### Crystals of space group Cmmm compared by band gap, volume per atom and lattice parameter c

Here we turn to 7 crystals of space group Cmmm. Their band gap, volume per atom and lattice parameter c, as calculated with rVV10 in VASP 6.6.1, are listed in the table that follows.

```
crystal  band gap (eV)  volume per atom (Å³)   c (Å)
Y2PF3             0.79                 24.19  4.1913
TiMo              0.00                 16.24  4.3393
TaMo              0.00                 17.31  4.5182
WMo               0.00                 16.30  4.5249
Si3GeO8           3.23                  8.56  5.5426
TiSi3O8           1.66                  8.79  5.5882
Si3SnO8           2.80                  9.22  5.7499
```

In most cases, a crystal with a larger lattice parameter c has a smaller volume per atom, though this should be read as a tendency rather than a strict rule. The tendency does not hold for Si3SnO8 and Si3GeO8. With a larger lattice parameter c (5.7499 Å against 5.5426 Å), Si3SnO8 still has a larger volume per atom (9.22 Å³ against 8.56 Å³).